**Mean nearest-neighbour distance and formation energy of crystals that contain molybdenum**

Below are mean nearest-neighbour distance and formation energy of 12 crystals that contain molybdenum. We calculated them with VASP at the PBE level. The mean atomic mass is not a calculated result. It follows from the formula.

| crystal | structure | mean nearest-neighbour distance (Å) | formation energy (eV/atom) | mean atomic mass (u) |
|---|---|---|---|---|
| Hf3Mo3Si2C4 | P-3m1 | 2.273 | -0.51 | 77 |
| Co2RuMo3Si3 | P3m1 | 2.414 | -0.09 | 66 |
| Nb5MoB3C3 | P3m1 | 2.216 | -0.46 | 52 |
| Zr2HfMoO8 | Pmm2 | 2.094 | -2.98 | 49 |
| HfMoN2 | P4/mmm | 2.216 | -0.94 | 76 |
| Zr3Ti4MoSi8 | Pmm2 | 2.611 | -0.45 | 49 |
| NbWMo2 | Heusler | 2.769 | -0.11 | 117 |
| Pt2Mo | Immm | 2.746 | -0.37 | 162 |
| VMoP2 | P-6m2 | 2.426 | -0.48 | 52 |
| CrMoTeO9 | Amm2 | 1.777 | -1.26 | 35 |
| MoTeSeO9 | Amm2 | 1.860 | -0.81 | 37 |
| RuMoSi | P-62m | 2.460 | -0.34 | 75 |

The largest mean nearest-neighbour distance in the table belongs to NbWMo2, at 2.769 Å. The smallest belongs to CrMoTeO9, at 1.777 Å. On the whole, the mean nearest-neighbour distance is larger in crystals whose formation energy is higher. Co2RuMo3Si3 breaks the pattern when set beside Zr3Ti4MoSi8. Its formation energy is higher (-0.09 eV/atom against -0.45 eV/atom). Its mean nearest-neighbour distance, however, is smaller (2.414 Å against 2.611 Å).